We calculate the band gaps of 17 crystals that contain lanthanum. We use PBEsol0 and run the calculations in VASP 6.6.1. The table below shows the results. We take the structures as relaxed with PBEsol. The mean atomic mass is not a calculated result. It follows from the formula alone.

| crystal | structure | band gap (eV) | mean atomic mass (u) |
|---|---|---|---|
| LaPtBi | half-Heusler | 0.74 | 181 |
| La2Pt2BiSb | P-4m2 | 1.13 | 166 |
| La4Pt4BiSb3 | P-43m | 1.43 | 159 |
| LaPtSb | half-Heusler | 1.71 | 152 |
| La3AgAu2O6 | C2/m | 4.46 | 85 |
| NaLa3Au2O6 | C2/m | 4.70 | 77 |
| LaCuSeO | P4/nmm | 3.36 | 74 |
| Ba2LaTaO6 | C2/m | 5.75 | 69 |
| La4Hf3O12 | R-3 | 6.55 | 68 |
| LaNdO3 | P3m1 | 5.72 | 66 |
| La4ZrHf2O12 | R-3 | 6.39 | 63 |
| La3ReO8 | Cmcm | 3.58 | 61 |
| Ba2LaNbO6 | C2/m | 5.29 | 60 |
| LaYO3 | P3m1 | 6.29 | 55 |
| La4Zr3O12 | R-3 | 6.28 | 54 |
| La3Ti2N3O4 | I-4m2 | 2.92 | 52 |
| LaYAl2O6 | R32 | 6.97 | 38 |

At the top of the band gap scale stands LaYAl2O6, with 6.97 eV. At the bottom stands LaPtBi, with 0.74 eV. As a rule, a higher mean atomic mass comes with a smaller band gap. The rule is a tendency, not a law. An exception is Ba2LaTaO6 against La3Ti2N3O4: Ba2LaTaO6 has the higher mean atomic mass of the two (69 u against 52 u), yet its band gap of 5.75 eV is larger than that of La3Ti2N3O4 (2.92 eV).